**Table of minimum direct gap, effective hole mass, density and effective electron mass for crystals of three elements**

The table below lists the minimum direct gap, effective hole mass, density and effective electron mass of 11 crystals of three elements, all calculated with PBE+D3(BJ) in SIESTA.

```
crystal  structure  minimum direct gap (eV)  hole mass (mₑ)  density (g/cm³)  electron mass (mₑ)
RbK5I6        C2/m                     4.05           1.003            3.305                0.32
Mg7ZnO8       P2/m                     3.77           2.507            3.962                0.33
CaMg3H8       Immm                     3.37           0.816            1.509                0.67
MgZnO2      P4/mmm                     2.82           0.752            5.216                0.23
Zn7Se6S       Imm2                     1.47           0.271            5.037                0.11
AlAgTe2      I-42d                     1.35           0.289            5.298                0.12
Ga2CS         P3m1                     1.32           0.329            4.691                0.41
Ga2SeS         R3m                     1.09           0.291            4.456                0.14
ZnHgS2      P6_3mc                     0.64           0.227            6.157                0.08
Zn3CdO4      P-43m                     0.48           0.291            5.978                0.09
In4Se3S         Cm                     0.33           0.115            5.230                0.07
```

Sorting the table by effective hole mass shows the effective electron mass mostly rising with it, so crystals with a larger effective hole mass usually have a larger effective electron mass. One exception to this is RbK5I6, which has a larger effective hole mass than Ga2CS (1.003 mₑ against 0.329 mₑ), yet its effective electron mass of 0.32 mₑ is smaller than the 0.41 mₑ of Ga2CS.